# Calculated effective electron mass and band gap for crystals that contain hafnium

The values in this table are effective electron mass and band gap for 8 crystals that contain hafnium, calculated in VASP 6.6.1 at the PBEsol level.

| crystal | structure | electron mass (mₑ) | band gap (eV) |
|---|---|---|---|
| HfPbN2 | Ima2 | 0.4 | 2.11 |
| HfSi2PbO8 | I-4m2 | 0.3 | 1.36 |
| HfSnPb4Sb2O13 | Cm | 0.3 | 1.40 |
| HfPdGe | half-Heusler | 0.6 | 0.60 |
| KLaHfPbO6 | F-43m | 0.4 | 2.70 |
| HfSi3C4 | P-4m2 | 0.4 | 0.54 |
| HfCu2Se3 | C2/m | 0.9 | 0.38 |
| BaHf2SnO6 | Pmm2 | 0.9 | 3.16 |

BaHf2SnO6 has the largest band gap, at 3.16 eV, while HfCu2Se3 has the smallest, at 0.38 eV. Comparing the effective electron mass with the band gap across the table, no obvious trend shows up.